Density, mean nearest-neighbour distance and formation energy across crystals that contain magnesium

This brief covers 10 crystals that contain magnesium. The density, mean nearest-neighbour distance and formation energy in the table come from my PET-OMat-S calculations in UPET.

<table>
<tr><th>crystal</th><th>structure</th><th>density (g/cm³)</th><th>mean nearest-neighbour distance (Å)</th><th>formation energy (eV/atom)</th></tr>
<tr><td>Mg2Sc2GaInC4</td><td>I-42m</td><td>3.94</td><td>2.24</td><td>0.465</td></tr>
<tr><td>MgSc2C2</td><td>P-3m1</td><td>3.39</td><td>2.36</td><td>-0.161</td></tr>
<tr><td>Mg2ZnP2</td><td>I4/mmm</td><td>2.74</td><td>2.39</td><td>-0.354</td></tr>
<tr><td>MgGeP2</td><td>Pna2_1</td><td>2.91</td><td>2.39</td><td>-0.326</td></tr>
<tr><td>MgZn7Si4</td><td>P-43m</td><td>4.64</td><td>2.56</td><td>0.082</td></tr>
<tr><td>MgMn2Se3</td><td>Cmcm</td><td>5.00</td><td>2.73</td><td>-0.649</td></tr>
<tr><td>LiMgSb</td><td>half-Heusler</td><td>3.95</td><td>2.75</td><td>-0.381</td></tr>
<tr><td>Mg4SiGe3</td><td>Amm2</td><td>3.65</td><td>2.76</td><td>0.002</td></tr>
<tr><td>BaMgCd4Sb4</td><td>P2/m</td><td>5.97</td><td>2.98</td><td>-0.301</td></tr>
<tr><td>Y2Mg3In3</td><td>P-6m2</td><td>4.44</td><td>3.05</td><td>-0.044</td></tr>
</table>

For formation energy, the range runs from -0.649 eV/atom for MgMn2Se3 up to 0.465 eV/atom for Mg2Sc2GaInC4. Sorting by formation energy does not bring the mean nearest-neighbour distance into any recognisable order.